We calculated the minimum direct gaps of 10 crystals of space group Pmm2 with PBE0, using VASP 6.6.1, and collected the results in the table below. For the structures, we relied on a prior relaxation with r2SCAN. The mean atomic mass needs no calculation of this kind, since the formula fixes it.

```
crystal	minimum direct gap (eV)	mean atomic mass (u)
CdHgTeS	1.2	118
Ga4Sb3P	1.5	84
In3AsP2	1.7	80
AlGa3Sb2As2	1.7	79
Al4Sb3P	2.1	63
Ba2TiPbO6	2.6	63
Sr2HfPbO6	3.4	66
Ba3HfTi2O9	4.7	55
Sr2HfTiO6	4.9	50
Sr2TiSnO6	4.9	44
```

The 5 crystals that contain oxygen have a mean minimum direct gap of 4.1 eV, compared with 1.6 eV for the others. Broadly speaking, the crystals whose mean atomic mass is higher are the ones whose minimum direct gap is smaller. The trend does not hold for Sr2HfPbO6 and Al4Sb3P. The mean atomic mass is 66 u for Sr2HfPbO6 and 63 u for Al4Sb3P, while the minimum direct gap is 3.4 eV for Sr2HfPbO6, which is larger than the 2.1 eV of Al4Sb3P.